# Volume per atom, formation energy and band gap on the k-point mesh of crystals that contain cobalt

The volume per atom, formation energy and band gap on the k-point mesh shown for the following 8 crystals that contain cobalt were obtained by calculation, with PBE+U as the method and VASP as the code. Gaps under 0.1 eV are given as zero.

```
crystal      structure  volume per atom (Å³)  formation energy (eV/atom)  gap on the k-point mesh (eV)
La3HfCo5O14         P1                  13.5                       -2.49                          1.26
VCoO2F4           P3_1                  13.5                       -2.30                          1.66
CrCo2O5           Cmcm                  10.2                       -1.47                          0.00
CoSO4F            C2/c                  12.4                       -1.76                          0.92
BaHoCo4O7       Cmc2_1                  14.0                       -2.12                          0.82
Li6Mn2CoO6        C2/c                  10.2                       -1.91                          2.11
ZnTlCoF6         P-31c                  13.7                       -2.24                          0.00
Rb3NaCo2F8       P-3m1                  18.7                       -2.70                          3.44
```

Crystals with a higher formation energy tend to have a smaller volume per atom. Compare BaHoCo4O7 with La3HfCo5O14: the formation energy is -2.12 eV/atom for BaHoCo4O7 and -2.49 eV/atom for La3HfCo5O14, so BaHoCo4O7 has the higher formation energy. Its volume per atom, however, is larger, 14.0 Å³ against 13.5 Å³. The mean volume per atom is 14.6 Å³ among the 4 crystals that contain fluorine and 12.0 Å³ among those that do not.